### Calculated volume per atom and density of states near the Fermi level of crystals that contain tantalum

Using HSE12s as implemented in the unnamed plane-wave code, we computed the volume per atom and density of states near the Fermi level of 9 crystals that contain tantalum. The table below summarizes these values. The mean atomic mass listed here is fixed by the formula and is therefore not an outcome of the calculations.

\begin{tabular}{lrrr}
\hline
crystal & volume per atom (Å³) & DOS within 0.2 eV of the Fermi level (states/eV per atom) & mean atomic mass (u) \\
\hline
TaMo3N4 (P-3m1) & 9.89 & 0.27 & 65.6 \\
Ta2C (P-31m) & 13.68 & 0.27 & 124.6 \\
TiTaSi4 (F222) & 14.08 & 0.21 & 56.9 \\
TaRuGe (P-6m2) & 15.04 & 0.37 & 118.2 \\
Ta3WSi2 (Fmm2) & 15.52 & 0.53 & 130.5 \\
TaWMo4 (Cmmm) & 15.78 & 0.38 & 124.8 \\
TiTaMo4 (Cmmm) & 15.78 & 0.47 & 102.1 \\
TaVGe (I4/mmm) & 15.94 & 0.60 & 101.5 \\
TaNbGe (I4/mmm) & 17.15 & 0.44 & 115.5 \\
\hline
\end{tabular}

As a rule, though not without exceptions, a higher density of states near the Fermi level goes along with a larger volume per atom in this set. An exception is Ta3WSi2: its density of states near the Fermi level is higher than that of TaNbGe (0.53 states/eV per atom against 0.44 states/eV per atom), yet its volume per atom is smaller (15.52 Å³ against 17.15 Å³).